Density of states near the Fermi level and maximum atomic orbital moment for a set of crystals of space group I4/mmm that contain oxygen

For 6 crystals of space group I4/mmm that contain oxygen, I calculated the density of states near the Fermi level and maximum atomic orbital moment with PBEsol+SOC in VASP 6.6.1. The results are in the table below. For the structures themselves, I relied on an earlier relaxation with r2SCAN. The mean atomic mass in the table is not a result of the calculations. It follows directly from the formula.

| crystal | DOS within 0.2 eV of the Fermi level (states/eV per atom) | max. orbital moment of an atom (μB) | mean atomic mass (u) |
|---|---|---|---|
| Sr2VO4 | 0.3 | 0.03 | 41.5 |
| Ca2VO4 | 0.3 | 0.02 | 27.9 |
| Ba2Fe2Se2Br2O | 0.5 | 0.07 | 80.0 |
| Ba2Fe2Se2OF2 | 0.4 | 0.07 | 66.5 |
| VPb2O4 | 0.3 | 0.01 | 75.6 |
| La2NiO4 | 0.2 | 0.02 | 57.2 |

There is a general tendency for the density of states near the Fermi level to be higher where the maximum atomic orbital moment is larger. An exception can be seen in La2NiO4, whose maximum atomic orbital moment (0.02 μB) is larger than that of VPb2O4 (0.01 μB), while its density of states near the Fermi level (0.2 states/eV per atom) is lower than that of VPb2O4 (0.3 states/eV per atom). The 3 crystals that contain vanadium have a mean maximum atomic orbital moment of 0.02 μB, the others one of 0.05 μB.